The table contains 8 crystals that contain palladium together with their density and maximum atomic spin moment, which were calculated with PBEsol in VASP 6.6.1.

```
crystal                density (g/cm³)  max. spin moment of an atom (μB)
MnPdGe (P-62m)                     9.1                             3.358
Fe9CoPd2 (P4/mmm)                  9.0                             2.809
EuPd2 (cubic Laves)               10.8                             6.550
NiPd (P4mm)                       10.9                             0.787
MnPdSb (I-4m2)                     8.1                             3.917
PdMoSi (half-Heusler)              7.6                             1.344
Co2Ni2PdPt3 (P4mm)                15.0                             1.890
FeNi2Pd (I4/mmm)                   9.9                             2.916
```

Sorting the crystals by maximum atomic spin moment did not bring them into any recognisable order of density. Averaged over the 3 crystals that contain nickel, the maximum atomic spin moment was 1.864 μB. For the other crystals it was 3.596 μB.